Calculated outward shift of the neighbours, defect formation energy and maximum shift of a host atom for point defects in crystals that contain arsenic

The table lists the outward shift of the neighbours, defect formation energy and maximum shift of a host atom of 9 point defects in crystals that contain arsenic, calculated with PBEsol in VASP 6.6.1.

| crystal | crystal structure | defect | mean outward shift of neighbours (Å) | defect formation energy (eV) | max. shift of a host atom (Å) |
|---|---|---|---|---|---|
| Al4GaSb2As3 | Imm2 | As-on-Al antisite (next to 2 As and 2 Sb), cell of 30 atoms | 0.117 | 1.7 | 0.214 |
| YSc3AlInAs6 | Pmm2 | As vacancy (site 5 of 6), cell of 23 atoms | 0.052 | 2.3 | 0.323 |
| In3AsPN | Imm2 | N vacancy, cell of 29 atoms | 0.049 | 0.5 | 0.266 |
| In6As5P | Cm | P-on-As antisite (site 1 of 5), cell of 24 atoms | -0.059 | 0.0 | 0.076 |
| AlGa7As6P2 | R3 | As vacancy (next to 1 Al and 3 Ga), cell of 31 atoms | -0.068 | 2.2 | 0.957 |
| Al2AsP | R3m | Al vacancy (next to 1 As and 3 P), cell of 27 atoms | -0.117 | 4.9 | 0.297 |
| Al3In2Sb3As2 | Cm | Al-on-In antisite (next to 1 As and 3 Sb), cell of 30 atoms | -0.126 | -0.2 | 0.129 |
| AlGaIn2Sb2As2 | Pmm2 | Al-on-In antisite, cell of 32 atoms | -0.127 | -0.2 | 0.132 |
| Al7As6P | R3m | As vacancy (site 6 of 6), cell of 41 atoms | -0.315 | 3.8 | 0.491 |

Where the defect formation energy is higher, the maximum shift of a host atom is mostly larger as well. Compare the Al vacancy in Al2AsP and the As vacancy in AlGa7As6P2: the defect formation energy is 4.9 eV against 2.2 eV, the maximum shift of a host atom 0.297 Å against 0.957 Å, so the Al vacancy in Al2AsP combines a higher defect formation energy with a maximum shift of a host atom that is smaller. Averaged over the 5 crystals that contain indium, the defect formation energy is 0.5 eV. The remaining crystals average 3.1 eV.